## Density of states near the Fermi level, Fermi velocity and mean nearest-neighbour distance across a set of crystals of three elements

Below are the density of states near the Fermi level, Fermi velocity and mean nearest-neighbour distance of 7 crystals of three elements. All values come from calculations with HSE06 in the unnamed plane-wave code.

| crystal | DOS within 0.2 eV of the Fermi level (states/eV per atom) | mean Fermi velocity (×10⁵ m/s) | mean nearest-neighbour distance (Å) |
|---|---|---|---|
| VMoN2 (P-6m2) | 0.39 | 5.261 | 2.09 |
| ZrTi2N (Cmmm) | 0.29 | 4.934 | 2.11 |
| ZrTi2O (Cmmm) | 0.42 | 3.920 | 2.13 |
| ZrTi2C (Cmmm) | 0.55 | 3.965 | 2.15 |
| TaMoN2 (P-6m2) | 0.38 | 5.354 | 2.19 |
| AlCuPd2 (I4/mmm) | 0.19 | 12.559 | 2.62 |
| Al2SbAs (P4/mmm) | 0.38 | 7.583 | 2.75 |

Where the Fermi velocity is higher, the density of states near the Fermi level is usually lower. With a Fermi velocity of 5.354 ×10⁵ m/s, TaMoN2 exceeds ZrTi2N (4.934 ×10⁵ m/s) in this respect, yet the density of states near the Fermi level of TaMoN2, 0.38 states/eV per atom, is higher than that of ZrTi2N, 0.29 states/eV per atom. Of all entries, ZrTi2C shows the highest density of states near the Fermi level and AlCuPd2 the lowest, with 0.55 states/eV per atom and 0.19 states/eV per atom respectively.